For 14 crystals that contain zinc we calculated the density, volume per atom and maximum zone-centre phonon frequency without LO shift with PET-OMat-S in UPET, and the table collects the results. We didn't compute the mean atomic mass. It is set by the formula of each crystal.

```
crystal            density (g/cm³)  mean atomic mass (u)  volume per atom (Å³)  max. phonon at Γ, no LO shift (cm⁻¹)
ZnCN2 (R-3m)                  3.97                    26                11.029                                2054.7
ZnSi2GeN4 (I-4)               4.51                    31                11.525                                 860.3
KNbZnWO6 (F-43m)              6.11                    48                12.963                                 683.0
ZnCdO2 (Pmc2_1)               5.98                    52                14.559                                 498.9
Zn2CdP2 (P-42m)               4.91                    61                20.649                                 353.1
MgZn2SbP (P4mm)               4.56                    62                22.407                                 222.1
Zn4TeSeS2 (P3m1)              4.74                    67                23.314                                 309.2
ZnAg2HgAs2S6 (P1)             5.01                    69                22.769                                 358.8
Zn2GeSbP (P4mm)               5.27                    71                22.455                                 206.6
RbZn4As3 (P4/mmm)             5.05                    71                23.482                                 212.1
Zn2Hg2SeS3 (P3m1)             6.03                    88                24.348                                 311.6
MgZnPbSe3 (P3m1)              4.99                    89                29.602                                 284.8
ZnSn2Te2Se (P3m1)             5.91                   106                29.832                                 155.0
Y2Zn4CoPb4 (Pmm2)             8.95                   121                22.372                                 186.6
```

If you scan the maximum zone-centre phonon frequency without LO shift column, the top value belongs to ZnCN2 with 2054.7 cm⁻¹ and the bottom value to ZnSn2Te2Se with 155.0 cm⁻¹. The maximum zone-centre phonon frequency without LO shift and the mean atomic mass mostly pull in opposite directions here. Where the maximum zone-centre phonon frequency without LO shift is higher, the mean atomic mass is usually lower. Not every pair fits. For Zn2Hg2SeS3 the maximum zone-centre phonon frequency without LO shift is 311.6 cm⁻¹ and for MgZn2SbP it is 222.1 cm⁻¹, so Zn2Hg2SeS3 is ahead there. Its mean atomic mass, however, is higher: 88 u for Zn2Hg2SeS3, 62 u for MgZn2SbP. The same thing happens with MgZnPbSe3 and Zn2GeSbP. MgZnPbSe3 has a higher maximum zone-centre phonon frequency without LO shift than Zn2GeSbP (284.8 cm⁻¹ versus 206.6 cm⁻¹), and still its mean atomic mass is higher, 89 u compared with 71 u.